# Crystals that contain carbon: minimum direct gap, density and mean nearest-neighbour distance

The following table gathers 11 crystals that contain carbon, together with their minimum direct gap, density and mean nearest-neighbour distance as calculated at the r2SCAN level in VASP.

| crystal | structure | minimum direct gap (eV) | density (g/cm³) | mean nearest-neighbour distance (Å) |
|---|---|---|---|---|
| ThCN | C2/m | 2.13 | 8.424 | 1.9955 |
| SiPbC2 | P6_3mc | 0.84 | 7.543 | 1.9722 |
| Si2PbC3 | P3m1 | 1.37 | 6.488 | 1.9240 |
| ZrGeC2 | R3m | 1.47 | 5.440 | 2.0497 |
| Si3Ge2C5 | R3m | 2.46 | 4.191 | 1.8013 |
| Cs4PbTeC | R3m | 1.21 | 3.726 | 3.2462 |
| KAuC2N2 | R-3 | 2.90 | 3.590 | 1.5778 |
| SiC7 | P3m1 | 3.71 | 3.418 | 1.5745 |
| SiC | P4_2/mnm | 3.30 | 3.098 | 1.8588 |
| CaCO3 | R-3c | 5.83 | 2.704 | 1.5048 |
| SiC2N4 | Pn-3m | 4.82 | 1.225 | 1.2696 |

As a rule, though not without exceptions, the crystals whose minimum direct gap is larger are those whose mean nearest-neighbour distance is smaller. Contrary to this tendency, ThCN has a larger minimum direct gap than Si2PbC3 (2.13 eV against 1.37 eV), while its mean nearest-neighbour distance is larger (1.9955 Å against 1.9240 Å).

Likewise, the mean nearest-neighbour distance of ZrGeC2, 2.0497 Å, is larger than that of SiPbC2, 1.9722 Å, even though the minimum direct gap of ZrGeC2 is larger (1.47 eV versus 0.84 eV). As for the minimum direct gap, the two ends of the range are marked by CaCO3 with 5.83 eV and by SiPbC2 with 0.84 eV.